Sodium-doped crystals that contain germanium: distance to the site's neighbours and change in volume per atom

What follows is a table of distance to the site's neighbours and change in volume per atom for 6 sodium-doped crystals that contain germanium, all of it calculated with r2SCAN in the unnamed code.

```
crystal      crystal structure                      defect  mean distance to neighbours (Å)  change in volume (%)
GeTe                       R3m  Na-doped, cell of 32 atoms                            3.119                  -0.3
CuAgHgGeTe4                I-4  Na-doped, cell of 40 atoms                            2.997                   0.2
SiGe               zinc blende  Na-doped, cell of 54 atoms                            2.770                   0.9
MgGeO3                     R-3  Na-doped, cell of 40 atoms                            2.226                   1.6
Ge                     diamond  Na-doped, cell of 32 atoms                            2.686                   2.4
GeO2                  P4_2/mnm  Na-doped, cell of 48 atoms                            2.095                   2.5
```

The largest change in volume per atom in the table belongs to Na-doped GeO2, at 2.5 %, and the smallest to Na-doped GeTe, at -0.3 %. Crystals with a larger distance to the site's neighbours mostly turn out to have a smaller change in volume per atom. The rule does not hold for Na-doped Ge compared with Na-doped MgGeO3. Its distance to the site's neighbours is larger (2.686 Å versus 2.226 Å), but its change in volume per atom is larger (2.4 % versus 1.6 %).